FLEUR MaX-R8.1 calculations at the PBE level provide the net spin moment per atom and degree of spin polarisation near the Fermi level listed here for 14 crystals of two elements. The crystal structures had been relaxed with PBEsol before these calculations. Unlike the other columns, the mean atomic mass comes directly from the formula.

| crystal | structure | net moment per atom (μB) | degree of spin polarisation (%) | mean atomic mass (u) |
|---|---|---|---|---|
| LaSm | CsCl type | 3.41 | 80.2 | 144.63 |
| TmMg3 | Cu3Au type | 0.31 | 79.1 | 60.46 |
| AlFe | CsCl type | 0.35 | 73.8 | 41.41 |
| Fe3Pd | Fm-3m | 2.15 | 69.7 | 68.49 |
| Co5Cu3 | Fmm2 | 1.01 | 66.2 | 60.66 |
| CeMg2 | cubic Laves | 0.36 | 65.1 | 62.91 |
| CoCu3 | Pmmm | 0.37 | 62.3 | 62.39 |
| VSe | NiAs type | 1.03 | 44.4 | 64.96 |
| CoGe | P-3m1 | 0.71 | 44.4 | 65.78 |
| CrP | P6_3/mmc | 0.59 | 43.0 | 41.48 |
| CrAs | NiAs type | 1.13 | 22.9 | 63.46 |
| CoRu | Cmmm | 1.09 | 17.3 | 80.00 |
| Co5Ir3 | Cmm2 | 0.90 | 12.1 | 108.92 |
| MnGe | P2_13 | 0.91 | 5.6 | 63.78 |

For this set of crystals, degree of spin polarisation near the Fermi level and mean atomic mass vary without any clear connection. With almost equal degree of spin polarisation near the Fermi level (80.2 % for LaSm, 79.1 % for TmMg3), the two still differ clearly in mean atomic mass: 144.63 u and 60.46 u. With 80.2 %, LaSm has the highest degree of spin polarisation near the Fermi level listed, while MnGe has the lowest at 5.6 %.